We calculated the change in volume per atom and maximum gap near the Fermi level of 13 point defects in crystals that contain nitrogen with PBEsol, using the unnamed plane-wave code. The results are shown in the table below.

```
crystal     crystal structure                                                                defect  change in volume (%)  max. gap near the Fermi level (eV)
AlGa3In4N8                 Cm                                            Pb-doped, cell of 32 atoms                   1.4                                 0.2
YN                  rock salt                                                              12.5% Sr                   2.7                                 0.2
Ge3Sn3N8                   C2                                                              8.33% Al                   0.3                                 0.5
ScAlN2                   C2/m                                             C-doped, cell of 48 atoms                   0.5                                 0.6
YSc2InN4                I-4m2  Ge-doped, −0.75% biaxial strain in the (001) plane, cell of 40 atoms                  −0.1                                 0.6
Sc2GaIn2N5                R3m                                             S-doped, cell of 40 atoms                   2.7                                 0.8
Hf3N4                   I-43d                                             F-doped, cell of 28 atoms                   1.5                                 1.2
GaN                  wurtzite                       4.17% O, +2% biaxial strain in the (0001) plane                   0.5                                 1.5
ScGaInN3                 P3m1                                                               8.33% O                   0.7                                 1.5
Al5In3N8                   Pm                                            Zn-doped, cell of 32 atoms                  −1.7                                 1.7
AgCSN                    C2/c                                            Te-doped, cell of 32 atoms                   3.3                                 2.1
LiGe2N3                Cmc2_1                                            Al-doped, cell of 36 atoms                   0.2                                 2.8
Si3N4                   I-43d                                                              8.33% Al                   1.5                                 3.9
```

The change in volume per atom spans a range from −1.7 % for Zn-doped Al5In3N8 up to 3.3 % for Te-doped AgCSN. These are the smallest and largest values in the table. If we compare the change in volume per atom with the maximum gap near the Fermi level, no clear pattern appears. Knowing one of them here does not tell us much about the other.